Electron affinity, band gap and ionisation energy of films that contain oxygen from calculation

Listed below are 9 films that contain oxygen with their electron affinity, band gap and ionisation energy, all calculated with HSE06@PBE in GPAW 26.7.0. Structures used here were relaxed beforehand with LDA.

| crystal | crystal structure | film | electron affinity (eV) | band gap (eV) | ionisation energy (eV) |
|---|---|---|---|---|---|
| Ta2O5(010) | Cmmm | 19.3 Å | 3.97 | 2.822 | 6.79 |
| Al2CO(11-20) | P-6m2 | 3.4 Å | 2.95 | 3.167 | 6.12 |
| SrCd2Sn3O9(0001) | – | 15 Å, Sr at the surface | 1.13 | 3.227 | 4.36 |
| Al2GaInO6(10-10) | P-3m1 | 5.4 Å | 4.04 | 3.443 | 7.49 |
| GeO2(100) | rutile | 8.8 Å | 5.73 | 4.152 | 9.88 |
| MgGeO3(11-20) | R-3 | 9.8 Å | 3.78 | 4.525 | 8.30 |
| CaZrO3(11-20) | P3m1 | 5.3 Å | 1.35 | 4.921 | 6.27 |
| SiO2(001) | P4_12_12 | 6.8 Å | 3.68 | 5.606 | 9.29 |
| Al3GaO6(0001) | – | 9 Å, Ga at the surface | 1.82 | 5.685 | 7.50 |

Crystals with a higher ionisation energy mostly have a larger electron affinity as well, though not without exceptions. SiO2(001) and Al2GaInO6(10-10) run against this tendency: SiO2(001) has the higher ionisation energy of the two (9.29 eV against 7.49 eV), yet its electron affinity is smaller (3.68 eV against 4.04 eV). Similar ionisation energy need not mean similar electron affinity: Al2GaInO6(10-10) (7.49 eV, 4.04 eV) and Al3GaO6(0001) (7.50 eV, 1.82 eV) show this.